**The elastic constant C12, Poisson's ratio, density and volume per atom of crystals that contain lead**

Below are calculated elastic constant C12, Poisson's ratio, density and volume per atom for 12 crystals that contain lead. The calculations used PET-MAD-S 1.6 and ran in UPET 0.3.1.

```
crystal     structure  C12 (GPa)  Poisson's ratio  density (g/cm³)  volume per atom (Å³)
V2Pb2O7         Fd-3m      99.35            0.324            7.764                12.216
SiPbC2          I-42d     103.83            0.232            7.754                13.883
WPbO4        I4_1/amd      35.54            0.384            7.276                17.308
Cd4PbS5        I4/mmm      50.89            0.296            6.300                21.540
MoPb2          P6_222      51.54            0.283           12.766                22.129
Cu2HgPbS4       I-42m      56.27            0.356            6.202                22.193
LiPb           P4/mmm      29.65            0.368            7.982                22.275
Li2MgPb      P6_3/mmc      25.97            0.208            4.505                22.611
Y3Ag3SiPb2      P-62m      52.47            0.271            8.276                23.025
HgPbS2         P4/mmm      52.94            0.324            8.135                24.081
SnPbTeS        P4/mmm      51.65            0.288            6.746                29.883
RbPb2PBr2       P-6m2      22.69            0.294            5.912                32.333
```

There is no obvious pattern between the Poisson's ratio and the volume per atom in these data. Similar Poisson's ratio does not mean similar volume per atom. Cd4PbS5 and RbPb2PBr2 show this, with a Poisson's ratio of 0.296 and 0.294 but a volume per atom of 21.540 Å³ and 32.333 Å³.